### Computed change in volume per atom and maximum gap near the Fermi level for point defects in crystals that contain antimony

The table gives the change in volume per atom and maximum gap near the Fermi level of 16 point defects in crystals that contain antimony, all of which I computed at the PBEsol level using VASP 6.6.1.

| crystal | crystal structure | defect | change in volume (%) | max. gap near the Fermi level (eV) |
|---|---|---|---|---|
| Al3SbAs2 | P3m1 | P-doped, cell of 24 atoms | -3.1 | 0.79 |
| ZrCoSb | half-Heusler | S-doped, cell of 24 atoms | -2.0 | 1.05 |
| KBi2SbO6 | R3 | As-doped, cell of 40 atoms | -1.6 | 2.55 |
| Rb2KAu3Sb2 | R-3m | Ba-doped, cell of 32 atoms | -1.5 | 0.76 |
| Al2Ga2SbAs3 | P-4m2 | Ge-doped, cell of 32 atoms | -1.5 | 0.54 |
| Sc2Ni2BiSb | R3m | 25% Se | -1.2 | 0.22 |
| TiCoSb | R3m | Ge-doped, −2% biaxial strain in the (111) plane, cell of 24 atoms | -0.6 | 1.00 |
| Y2CoAgSb2 | R3m | 25% Pt | -0.4 | 0.48 |
| Al7Sb6As | R3m | 3.57% Zn | -0.3 | 0.36 |
| Rb3Au3Sb2 | R-3m | Pt-doped, cell of 32 atoms | -0.1 | 0.47 |
| Mg6SbPN2 | P4/mmm | 10% O | 0.2 | 1.10 |
| InAlSb2 | Cm | 25% Hf | 0.3 | 0.59 |
| TaRuSb | half-Heusler | Ir-doped, cell of 24 atoms | 0.3 | 0.61 |
| KNa4CuSb2 | R-3m | Te-doped, cell of 32 atoms | 0.9 | 0.58 |
| ScPtSb | half-Heusler | Au-doped, cell of 24 atoms | 1.1 | 0.57 |
| Ta3SbO10 | Pm | W-doped, cell of 28 atoms | 1.7 | 0.99 |

Sorting the crystals by change in volume per atom reveals no clear pattern in the maximum gap near the Fermi level. Among the crystals, 3 contain potassium. Their mean maximum gap near the Fermi level is 1.30 eV, compared with 0.67 eV for the others.